For 13 crystals that contain silicon, the minimum direct gaps were calculated with LC-ωPBE. The calculations were performed with VASP, and the results are collected in the table. The geometries were not relaxed in these calculations but had been optimized earlier with r2SCAN. Mean atomic masses were obtained from the chemical formulas rather than from the calculations.

```
crystal          structure  minimum direct gap (eV)  mean atomic mass (u)
ZnSiP2               P-4m2                      6.1                  38.9
Cu2SiSe3                Cc                      6.2                  65.3
SiTe2                I-42d                      6.6                  94.4
ZrSi3C4               Amm2                      7.4                  27.9
HfSi3C4               Amm2                      7.4                  38.8
TiSi3C4               Amm2                      7.5                  22.5
SiSe2                I-42d                      8.2                  62.0
SiPbO3    cubic perovskite                      8.9                  56.7
SiS2                 I-42d                      9.3                  30.7
SiC                 P6_3mc                      9.5                  20.0
SiC                    R3m                     10.9                  20.0
SiC            zinc blende                     11.1                  20.0
ZrSiO4            I4_1/amd                     12.7                  30.6
```

The minimum direct gaps and mean atomic masses in the table are broadly anticorrelated: crystals with a larger minimum direct gap mostly show a lower mean atomic mass. This trend is not followed by SiPbO3 and ZrSi3C4. For SiPbO3, the minimum direct gap is 8.9 eV and the mean atomic mass is 56.7 u, while for ZrSi3C4 they are 7.4 eV and 27.9 u. Thus the minimum direct gap of SiPbO3 is larger, but its mean atomic mass is higher. Descending the group in the series SiS2 9.3 eV, SiSe2 8.2 eV, SiTe2 6.6 eV leads to a lower minimum direct gap at every step.